### Mean nearest-neighbour distance, layer spacing and work function of sheets that contain titanium

The mean nearest-neighbour distance, layer spacing and work function given here for 6 sheets that contain titanium were obtained by calculation, using rev-vdW-DF2 as implemented in Quantum ESPRESSO 7.5.

\begin{tabular}{lrrrr}
\hline
crystal & form & mean nearest-neighbour distance (Å) & layer spacing (Å) & work function (eV) \\
\hline
TiSe2 & 2 layers & 2.553 & 6.0782 & 5.56 \\
Zr2TiWSe8 & 2 layers & 2.590 & 6.1471 & 5.29 \\
TiMoTe4 & 2 layers & 2.751 & 6.9350 & 5.26 \\
Ti2PTe2 & 2 layers & 2.598 & 9.6004 & 5.13 \\
TiPbTe3 & 2 layers & 2.876 & 10.9815 & 5.13 \\
TiTe2 & 3 layers & 2.769 & 6.6062 & 5.07 \\
\hline
\end{tabular}

The largest work function in the table belongs to TiSe2, at 5.56 eV. The smallest belongs to TiTe2, at 5.07 eV. Looking at the work function and the mean nearest-neighbour distance side by side, one tends to fall as the other rises. Compare TiMoTe4 with Ti2PTe2. Although TiMoTe4 has the larger work function (5.26 eV, against 5.13 eV for Ti2PTe2), its mean nearest-neighbour distance of 2.751 Å is larger than the 2.598 Å of Ti2PTe2.